**Computed ionisation energy, band gap and electron affinity for films with (100) faces**

This memo reports the ionisation energy, band gap and electron affinity of 11 films with (100) faces. All values were calculated with HSE06@PBE using GPAW. Structural relaxation was carried out in advance with r2SCAN, not with the method used for the values reported here.

| crystal | crystal structure | film | ionisation energy (eV) | band gap (eV) | electron affinity (eV) |
|---|---|---|---|---|---|
| Cd2TeSe(100) | Pmn2_1 | 8.9 Å | 6.0 | 2.07 | 3.91 |
| BaTeS2(100) | P-42_1m | 3.6 Å | 4.9 | 1.78 | 3.08 |
| AlInAsP(100) | Pmn2_1 | 6.1 Å | 5.8 | 1.29 | 4.51 |
| ZnSiN2(100) | Pna2_1 | 5.2 Å | 6.4 | 3.57 | 2.87 |
| ZrSO(100) | P4/nmm | 3.6 Å | 7.0 | 3.30 | 3.72 |
| Cd3TeSeS(100) | Imm2 | 6.5 Å | 5.8 | 1.95 | 3.89 |
| MgCd2S3(100) | Pmn2_1 | 4.1 Å | 6.9 | 3.50 | 3.42 |
| AlInP2(100) | P-4m2 | 14.0 Å | 5.7 | 1.67 | 4.06 |
| Al2B3As5(100) | C2 | 16.5 Å | 4.9 | 1.47 | 3.45 |
| Si3Ge(100) | Pmn2_1 | 5.9 Å, H-capped | 5.5 | 2.85 | 2.68 |
| HfSnO4(100) | Cmmm | 16.9 Å | 8.6 | 3.10 | 5.50 |

As a rule, though not without exceptions, the crystals with the larger band gap are also those with the higher ionisation energy. The tendency is not followed by BaTeS2(100) and AlInAsP(100). Here BaTeS2(100) has the larger band gap, 1.78 eV compared with 1.29 eV, while its ionisation energy of 4.9 eV is lower than the value of 5.8 eV for AlInAsP(100). Separating the 3 crystals that contain aluminium from the rest gives mean band gaps of 1.48 eV and 2.77 eV, respectively.